# Calculated band gap on the k-point mesh, volume per atom and formation energy: crystals that contain tantalum

The table below collects the band gap on the k-point mesh, volume per atom and formation energy for 11 crystals that contain tantalum, computed with PBE+U in VASP. Zero stands for any gap under 0.1 eV. One column doesn't come from the calculations at all. The mean atomic mass follows directly from each formula.

```
crystal      structure  gap on the k-point mesh (eV)  volume per atom (Å³)  mean atomic mass (u)  formation energy (eV/atom)
NaTaNiO4        P4_322                          4.07                  12.2                 46.66                       −2.46
Ta2Zn2Ni2O9      P-3c1                          3.06                  11.2                 50.27                       −2.35
NaTaCoO4        P4_322                          3.03                  12.4                 46.70                       −2.50
Ba4TaCrO8         Cmmm                          2.82                  15.9                 65.02                       −3.16
Ba3Ta2MnO9       P-3m1                          2.39                  14.4                 64.85                       −3.31
Eu2TmTaO6        Fm-3m                          2.25                  14.5                 74.98                       −3.56
Rb2TaVO6          C2/m                          2.03                  16.3                 49.88                       −2.65
Li2TaMn3O8        R-3m                          0.52                  11.4                 34.83                       −2.40
EuTa2Bi2O9        Aea2                          0.44                  14.4                 76.84                       −2.83
SrEu3Ta4O14       Immm                          0.17                  14.1                 67.79                       −3.48
Ba4TaVO8          C2/m                          0.00                  16.2                 64.94                       −3.14
```

Nothing in the table has a formation energy above that of Ta2Zn2Ni2O9, −2.35 eV/atom, or below that of Eu2TmTaO6, −3.56 eV/atom. On the whole, mean atomic mass and formation energy pull in opposite directions, in the sense that crystals whose mean atomic mass is higher mostly have a lower formation energy.

Take EuTa2Bi2O9 and Ba3Ta2MnO9, though. The mean atomic mass of EuTa2Bi2O9 is higher, 76.84 u to 64.85 u, but its formation energy, at −2.83 eV/atom, is higher than the −3.31 eV/atom of Ba3Ta2MnO9. Next, Ta2Zn2Ni2O9 and NaTaNiO4 give us one more exception. Even though Ta2Zn2Ni2O9 has the higher mean atomic mass (50.27 u, compared with 46.66 u for NaTaNiO4), the formation energy of Ta2Zn2Ni2O9 is higher, at −2.35 eV/atom against −2.46 eV/atom. Here's one grouping: 3 crystals that contain europium, with a mean formation energy of −3.29 eV/atom, and the others, with a mean of −2.75 eV/atom.